# Calculated elastic constant C11, elastic constant C33 and band gap of crystals of space group R3m

With SIESTA, the elastic constant C11, elastic constant C33 and band gap were computed at the AM05 level for 6 crystals of space group R3m, which are collected in the following table.

\begin{tabular}{lrrr}
\hline
crystal & C11 (GPa) & C33 (GPa) & band gap (eV) \\
\hline
Mg2Zn3Se5 & 81.27 & 96 & 1.6 \\
GaAlSb2 & 98.82 & 104 & 0.4 \\
MgSnN2 & 209.26 & 215 & 0.0 \\
AlInO3 & 284.51 & 320 & 2.0 \\
KLaBrN & 82.91 & 70 & 2.2 \\
BaTiO3 & 266.97 & 251 & 2.3 \\
\hline
\end{tabular}

At the upper end of the range of elastic constant C11 lies AlInO3 with 284.51 GPa. At the lower end lies Mg2Zn3Se5 with 81.27 GPa. In general, a higher elastic constant C33 goes with a higher elastic constant C11 in this table, although the relation does not hold for every pair. An exception to this tendency is Mg2Zn3Se5: its elastic constant C33 is higher than that of KLaBrN (96 GPa against 70 GPa), yet its elastic constant C11 is lower (81.27 GPa against 82.91 GPa).